## Calculated maximum shift of a host atom and defect formation energy of point defects in crystals that contain molybdenum

This section reports the maximum shift of a host atom and defect formation energy of 13 point defects in crystals that contain molybdenum. The values were computed at the PBE+D3(BJ) level using the unnamed code.

```
crystal    crystal structure                                                                defect  max. shift of a host atom (Å)  defect formation energy (eV)
TaMoS4                 P-6m2  Mo vacancy, +1% biaxial strain in the (0001) plane, cell of 23 atoms                          0.070                          6.76
NbMoSe4                   Cm                                          Nb vacancy, cell of 35 atoms                          0.163                          5.27
WMoS2O2                P-6m2                                          Mo vacancy, cell of 23 atoms                          1.204                          4.16
WMoTe2S2               P-6m2                                           S vacancy, cell of 23 atoms                          0.040                          4.03
NbW2MoS8                Pmm2             Nb-on-S antisite (next to 2 Mo and 1 W), cell of 24 atoms                          0.183                          2.72
TiReMo2S8               Pmm2                   S vacancy (next to 1 Mo and 2 Ti), cell of 23 atoms                          0.328                          2.57
VMoTe2S2                P3m1                           Te vacancy (next to 3 Mo), cell of 23 atoms                          0.080                          2.38
W3MoTe4S4                 Pm              W vacancy (next to 2 Mo, 1 S and 5 Te), cell of 23 atoms                          0.424                          1.98
ReW2MoS8                Pmm2                                     Mo interstitial, cell of 25 atoms                          1.172                          1.76
ReMo3S8                 Imm2                     Re-on-Mo antisite (site 1 of 2), cell of 24 atoms                          0.080                          1.71
TaMoSe4                P-6m2                                     Cu interstitial, cell of 25 atoms                          0.217                          0.43
TaWMo2S8                Imm2                                      O interstitial, cell of 25 atoms                          0.616                          0.36
WMoSe3S                   Cm             W-on-Mo antisite (next to 3 S and 3 Se), cell of 24 atoms                          0.006                          0.27
```

The maximum shift of a host atom ranges from 0.006 Å for the W-on-Mo antisite in WMoSe3S to 1.204 Å for the Mo vacancy in WMoS2O2. The maximum shift of a host atom and the defect formation energy appear to vary independently of each other within this set. Each defect is neutral. The atoms added or removed are exchanged with the pure elements, and the energies refer to this.